The table below holds calculated values of ionisation energy, electron affinity and band gap for 9 films that contain sulfur. All of them come from PBE runs in VASP 6.6.1. The structures come from a prior relaxation with r2SCAN.

| crystal | crystal structure | film | ionisation energy (eV) | electron affinity (eV) | band gap (eV) |
|---|---|---|---|---|---|
| BaNa2S2(11-20) | P-3m1 | 13.6 Å | 4.4 | 1.890 | 2.5 |
| Tl3AsSe2S(010) | Cm | 4.8 Å | 4.5 | 2.562 | 1.9 |
| PbSbS2Br(100) | C2/m | 20.5 Å | 5.0 | 4.273 | 0.7 |
| GaCuS2(110) | I-42d | 11.3 Å | 5.3 | 3.945 | 1.4 |
| ZrSO(101) | P4/nmm | 9.3 Å | 5.4 | 3.994 | 1.4 |
| AlCuS2(110) | I-42d | 5.6 Å | 5.7 | 4.527 | 1.1 |
| Zr2HfS6(11-20) | P-3m1 | 7.0 Å | 5.8 | 4.721 | 1.1 |
| CdZnS2(11-20) | R3m | 5.9 Å | 5.9 | 3.887 | 2.0 |
| MgCdSeS(11-20) | P3m1 | 4.2 Å | 6.3 | 3.539 | 2.8 |

The electron affinity peaks at 4.721 eV for Zr2HfS6(11-20) and bottoms out at 1.890 eV for BaNa2S2(11-20). The table shows a tendency for the band gap to decrease as the electron affinity increases. Compare Zr2HfS6(11-20) with PbSbS2Br(100): Zr2HfS6(11-20) has the larger electron affinity (4.721 eV versus 4.273 eV) but the larger band gap (1.1 eV versus 0.7 eV).